### Calculated density of states near the Fermi level and mean nearest-neighbour distance of crystals of space group Pmm2

Values of density of states near the Fermi level and mean nearest-neighbour distance are given for 8 crystals of space group Pmm2. They were obtained from PBEsol calculations run in VASP.

| crystal | DOS within 0.2 eV of the Fermi level (states/eV per atom) | mean nearest-neighbour distance (Å) |
|---|---|---|
| NiPd2Pt | 1.6 | 2.6373 |
| NiCu4PdSn2 | 0.4 | 2.6100 |
| TiTa2MoSi4 | 0.4 | 2.5866 |
| Mn2Cu2GeSb | 0.6 | 2.5246 |
| ZrGeSnC | 0.5 | 2.2872 |
| Hf2TaNbN4 | 0.3 | 2.2066 |
| TlMo2BiO6 | 0.3 | 2.0943 |
| Si4GeC3 | 0.1 | 1.9555 |

The table shows a broad positive relation between density of states near the Fermi level and mean nearest-neighbour distance: a higher density of states near the Fermi level usually accompanies a larger mean nearest-neighbour distance. An exception is Mn2Cu2GeSb: its density of states near the Fermi level is higher than that of NiCu4PdSn2 (0.6 states/eV per atom against 0.4 states/eV per atom), yet its mean nearest-neighbour distance is smaller (2.5246 Å against 2.6100 Å). The mean nearest-neighbour distance is largest for NiPd2Pt and smallest for Si4GeC3, at 2.6373 Å and 1.9555 Å respectively.